The following values of minimum direct gap and lattice parameter a for 11 crystals with the rock-salt structure are calculated, not measured. The calculations used r2SCAN+D4 as implemented in VASP.

| crystal | minimum direct gap (eV) | a (Å) |
|---|---|---|
| BaO | 2.3 | 5.530 |
| CdS | 2.4 | 5.437 |
| LiH | 3.7 | 3.990 |
| RbI | 4.5 | 7.363 |
| NaI | 4.5 | 6.405 |
| RbBr | 4.9 | 6.900 |
| NaBr | 5.1 | 5.891 |
| KBr | 5.1 | 6.579 |
| RbCl | 5.6 | 6.590 |
| RbF | 6.5 | 5.623 |
| LiF | 10.7 | 3.970 |

The minimum direct gap shows no obvious dependence on the lattice parameter a across the table.